# Values of maximum atomic spin moments calculated for crystals that contain tin

Below are the maximum atomic spin moments of 13 crystals that contain tin, obtained from PBEsol calculations in VASP. The mean atomic mass requires no calculation, since the formula alone fixes it.

```
crystal      structure  mean atomic mass (u)  max. spin moment of an atom (μB)
InCuSn2O6         Amm2                  51.2                              0.13
Co6GeSnC2       P4/mmm                  56.9                              0.34
Fe6Si3GeSn2      P-6m2                  60.8                              1.09
Fe6SiGe2Sn3       P3m1                  72.0                              1.45
MnCo2Sn        Heusler                  72.9                              3.13
VGeSn             Fdd2                  80.8                              0.63
Co2AgSn           Pmm2                  86.1                              1.31
YMn6Sn6         P6/mmm                  87.0                              2.23
MnCoSn2           Imm2                  87.8                              2.34
Co4Ag5Sn3         P3m1                  94.3                              1.71
Fe2SnPb          P-6m2                 109.4                              2.00
FePdSn3Pb           C2                 120.9                              1.86
Cr2Pt2SnSb         R3m                 122.4                              2.97
```

Crystals with a larger maximum atomic spin moment tend to have a higher mean atomic mass as well. The trend does not hold for MnCo2Sn relative to Co4Ag5Sn3. The maximum atomic spin moment is larger for MnCo2Sn (3.13 μB) than for Co4Ag5Sn3 (1.71 μB), while the mean atomic mass is lower for MnCo2Sn (72.9 u) than for Co4Ag5Sn3 (94.3 u). No crystal in the table exceeds MnCo2Sn in maximum atomic spin moment, at 3.13 μB, and none falls below InCuSn2O6, at 0.13 μB.